Calculations with HSE06 in the unnamed code gave the minimum direct gaps of 9 crystals that contain phosphorus. These values are collected in the table. The geometries were not relaxed in these runs. They had been relaxed with PBEsol before. The mean atomic mass is not a calculated result. It follows from the formula.

| crystal | mean atomic mass (u) | minimum direct gap (eV) |
|---|---|---|
| Al4GaP5 (R3m) | 33 | 3.082 |
| Al3In2P5 (Imm2) | 47 | 1.931 |
| AlGa2InP4 (P-4m2) | 51 | 2.135 |
| Al3Ga2InAs2P4 (P1) | 51 | 2.307 |
| Al3SbAsP (Cm) | 51 | 1.530 |
| HfGaP2F (P-6m2) | 66 | 0.433 |
| In5As2P3 (I-4m2) | 82 | 1.005 |
| AlIn4Sb2P3 (Cm) | 82 | 0.601 |
| Ba8P4H2O (I4/mmm) | 83 | 1.238 |

Crystals with a higher mean atomic mass mostly have a smaller minimum direct gap. Ba8P4H2O is an exception. Its mean atomic mass is higher than that of HfGaP2F, 83 u against 66 u. Yet its minimum direct gap is larger, 1.238 eV against 0.433 eV. Another counterexample is Al3Ga2InAs2P4 compared with Al3In2P5. Al3Ga2InAs2P4 has the higher mean atomic mass (51 u vs. 47 u). Its minimum direct gap is larger (2.307 eV vs. 1.931 eV). 6 crystals in the table contain aluminium. Their mean minimum direct gap is 1.931 eV. The others average 0.892 eV. For Al4GaP5, the minimum direct gap is 3.082 eV. No other crystal here reaches that. At the other end stands HfGaP2F, with 0.433 eV.